We run r2SCAN+rVV10 calculations in VASP on 6 crystals of space group R32 and collect their densities of states near the Fermi level in the table below. The structures we start from come out of an earlier relaxation with PBEsol, not with the method used here. Unlike the other columns, the mean atomic mass follows from the formula rather than from the calculations.

| crystal | mean atomic mass (u) | DOS within 0.2 eV of the Fermi level (states/eV per atom) |
|---|---|---|
| PtRh2 | 133.6 | 1.92 |
| PtRu2 | 132.4 | 1.01 |
| Fe2Pt | 102.3 | 0.82 |
| PtMo2 | 129.0 | 0.77 |
| Cu2Pt | 107.4 | 0.48 |
| Ni3S2 | 48.0 | 0.39 |

When the mean atomic mass goes up, the density of states near the Fermi level mostly goes up with it. PtMo2 breaks this: its mean atomic mass is 129.0 u against 102.3 u for Fe2Pt, so it has the higher mean atomic mass, yet its density of states near the Fermi level of 0.77 states/eV per atom is lower than the 0.82 states/eV per atom of Fe2Pt. If we scan the density of states near the Fermi level column, PtRh2 comes out on top and Ni3S2 ends up at the bottom.